# Crystals of three elements compared by formation energy and volume per atom

Using PBEsol in GPAW 26.7.0, we obtained the formation energy and volume per atom of 16 crystals of three elements. The table shows them. Mean atomic masses are taken from the formula alone.

```
crystal    structure  formation energy (eV/atom)  mean atomic mass (u)  volume per atom (Å³)
SiPb2C           R3m                      1.0808                113.62                  23.8
Sn2CS       P6_3/mmc                      0.4336                 70.37                  17.6
Ta2InMo      Heusler                      0.2293                143.17                  17.6
Co4NiCu5          Cm                      0.1439                 61.22                  10.9
Si6Ge5Sn5         Cm                      0.1253                 70.33                  25.0
LiMgIn2        F-43m                     -0.1200                 65.22                  21.7
WSiGe           Pmmn                     -0.2269                 94.85                  14.2
TiAuPd          Cmme                     -0.5926                117.09                  15.8
TaAsP             Cm                     -0.6328                 95.62                  16.7
RhSbS          P2_13                     -0.6485                 85.58                  18.1
TiNi6Si4       P-6m2                     -0.6620                 46.58                  11.7
AlMo4Se8       F-43m                     -0.6624                 80.20                  19.9
HfP2S6          Fdd2                     -0.6945                 48.09                  27.2
Mg5TeSe4        I4/m                     -1.1563                 56.50                  21.3
NbTeO           Cmmm                     -1.2772                 78.83                  18.1
HfSiO4      I4_1/amd                     -3.2100                 45.10                  10.9
```

The volume per atom does not follow the formation energy in any clear way here. TiNi6Si4 and AlMo4Se8 nearly match in formation energy: -0.6620 eV/atom against -0.6624 eV/atom. In volume per atom they do not: 11.7 Å³ against 19.9 Å³.